The table lists the density of states near the Fermi level and mean nearest-neighbour distance of 11 films with (110) faces, calculated with LDA in SIESTA 5.4.2.

```
crystal          crystal structure                    film  DOS within 0.2 eV of the Fermi level (states/eV per atom)  mean nearest-neighbour distance (Å)
FeNi(110)                   P4/mmm                   5.2 Å                                                        1.0                                2.399
Mn2Fe3Ni5(110)                   –  9 Å, Mn at the surface                                                        1.0                                2.410
AuPt(110)                        –  8 Å, Au at the surface                                                        0.9                                2.735
Ti2C(110)                    Fd-3m                   6.4 Å                                                        0.8                                2.053
TiRu(110)                        –  9 Å, Ru at the surface                                                        0.7                                2.560
FeSi2(110)                       –  8 Å, Fe at the surface                                                        0.7                                2.298
FeN(110)                         –  9 Å, Fe at the surface                                                        0.7                                1.777
Sn(110)                        fcc                   8.5 Å                                                        0.6                                3.141
Zn2GaNi4Pb(110)                  –  8 Å, Pb at the surface                                                        0.6                                2.418
Cu(110)                        fcc                   3.8 Å                                                        0.3                                2.401
Ga3In2N5(110)                    –  8 Å, In at the surface                                                        0.1                                2.077
```

Averaged over the 4 crystals that contain iron, the density of states near the Fermi level is 0.8 states/eV per atom. For the remaining crystals the average is 0.6 states/eV per atom. Within this set, the mean nearest-neighbour distance cannot be inferred from the density of states near the Fermi level, as no clear relation between them is seen.